Table: change in volume per atom, distance to the site's neighbours and maximum gap near the Fermi level for point defects in crystals that contain zinc

We calculate change in volume per atom, distance to the site's neighbours and maximum gap near the Fermi level for 17 point defects in crystals that contain zinc with r2SCAN, using VASP, and list them below.

| crystal | crystal structure | defect | change in volume (%) | mean distance to neighbours (Å) | max. gap near the Fermi level (eV) |
|---|---|---|---|---|---|
| HgZnTe2 | P6_3mc | 25% P | -9.8 | 2.45 | 0.437 |
| ZnTe | R3m | 25% Cl, +2% biaxial strain in the (111) plane | -1.7 | 2.68 | 1.038 |
| MgZnMo2O8 | P2 | V-doped, cell of 24 atoms | -1.3 | 1.79 | 2.378 |
| ZnSnO3 | R32 | Al-doped, cell of 40 atoms | -0.2 | 1.98 | 1.771 |
| MgZn4O5 | I-4m2 | 12.5% Al | -0.1 | 1.79 | 1.520 |
| Mg3Zn5Te8 | Pmm2 | Ag-doped, cell of 32 atoms | 0.5 | 2.75 | 1.546 |
| CaZn3O4 | Amm2 | 6.25% N | 0.6 | 2.08 | 1.420 |
| ZnIn4CdO8 | F-43m | 12.5% N | 0.7 | 2.18 | 0.657 |
| Zn2SeS | P-4m2 | As-doped, cell of 32 atoms | 0.8 | 2.39 | 1.840 |
| ZnCdO2 | P3m1 | F-doped, cell of 32 atoms | 1.2 | 2.21 | 0.206 |
| ZnAl2O4 | spinel | 25% Ga | 1.6 | 1.98 | 3.981 |
| Zn2BeS3 | P3m1 | 5.56% In | 1.7 | 2.55 | 2.640 |
| MgZnO2 | Pmmn | 25% Na | 1.8 | 2.24 | 2.731 |
| MgZn2Se3 | P3m1 | Al-doped, cell of 24 atoms | 2.0 | 2.45 | 1.992 |
| Mg6ZnCdO8 | P2/m | 6.25% F | 2.7 | 2.24 | 2.935 |
| LiZnP | half-Heusler | 25% Ga | 3.5 | 2.53 | 1.199 |
| Mg7ZnO8 | P2/m | P-doped, cell of 32 atoms | 6.9 | 2.32 | 2.174 |

Knowing the change in volume per atom of a crystal here says little about its distance to the site's neighbours. The mean distance to the site's neighbours is 2.08 Å for the 10 crystals that contain oxygen and 2.54 Å for all others.